In the table below are the formation energy and volume per atom of 17 crystals of space group Cmcm. These values were not taken from elsewhere but calculated by us with PBE in GPAW. We list the mean atomic mass only for reference, since it follows from the chemical formula and not from the calculations.

| crystal | formation energy (eV/atom) | volume per atom (Å³) | mean atomic mass (u) |
|---|---|---|---|
| CuI | 0.0207 | 26.60 | 95.2 |
| NbWMo | −0.0709 | 16.55 | 124.2 |
| LiFeSi2 | −0.1326 | 13.48 | 29.7 |
| MoSiGe | −0.2956 | 14.47 | 65.6 |
| Co2NiSi6 | −0.4473 | 13.01 | 38.3 |
| SrSi | −0.4656 | 27.84 | 57.9 |
| YRe2SiC | −0.4840 | 15.65 | 100.3 |
| TlI | −0.7517 | 42.28 | 165.6 |
| ZrCuAgS3 | −0.8064 | 18.81 | 59.8 |
| ScGe | −0.8317 | 19.28 | 58.8 |
| VB | −0.8407 | 9.13 | 30.9 |
| ZrTlCuS3 | −1.0182 | 22.01 | 75.9 |
| MgSeO4 | −1.3850 | 12.76 | 27.9 |
| TaSbO5 | −1.8632 | 18.59 | 54.7 |
| SrBiBrO2 | −1.9690 | 22.10 | 81.7 |
| SrLaFeO4 | −2.4787 | 13.56 | 49.5 |
| TaNbO5 | −2.6429 | 19.07 | 50.6 |

In most cases, the crystals whose mean atomic mass is higher are also those whose volume per atom is larger. This tendency does not hold everywhere. NbWMo has a higher mean atomic mass than SrSi (124.2 u against 57.9 u), yet its volume per atom of 16.55 Å³ is smaller than the 27.84 Å³ of SrSi. A further exception appears in the comparison of MoSiGe with TaNbO5, where the higher mean atomic mass belongs to MoSiGe (65.6 u as opposed to 50.6 u) even though the volume per atom of MoSiGe, 14.47 Å³, is smaller than that of TaNbO5, 19.07 Å³. The largest volume per atom in the table belongs to TlI (42.28 Å³), and the smallest to VB (9.13 Å³).

The volumes from PBE are, as a rule, slightly larger than measured, leading to densities that are slightly too low.